Here we compare 9 crystals of space group P-4m2 that contain oxygen by their lattice parameters a. The values are not measured but calculated, with SCAN in VASP. The mean atomic mass needs no calculation of this kind, since it follows from the formula alone.

```
crystal  mean atomic mass (u)  a (Å)
LaNbO4                  49.30   3.61
ZrHfO4                  55.62   3.57
YNbO4                   40.97   3.56
HfSnO4                  60.20   3.55
LuNbO4                  55.31   3.54
ScNbO4                  33.64   3.49
HfTiO4                  48.39   3.47
NbVO4                   34.64   3.43
NbAlO4                  30.65   3.37
```

As a rule, though not always, the crystals whose mean atomic mass is higher are also those whose lattice parameter a is larger. Not every pair fits, however. For HfSnO4 and LaNbO4 the mean atomic mass is 60.20 u and 49.30 u, and the lattice parameter a is 3.55 Å and 3.61 Å, so the higher mean atomic mass here goes with the smaller lattice parameter a. Likewise, LuNbO4 and YNbO4 do not follow the pattern. The mean atomic mass of LuNbO4 is higher than that of YNbO4 (55.31 u and 40.97 u respectively), whereas its lattice parameter a is smaller (3.54 Å against 3.56 Å). In the series ScNbO4 3.49 Å, YNbO4 3.56 Å, LaNbO4 3.61 Å, only one element changes, moving down its group, and the lattice parameter a rises at each step.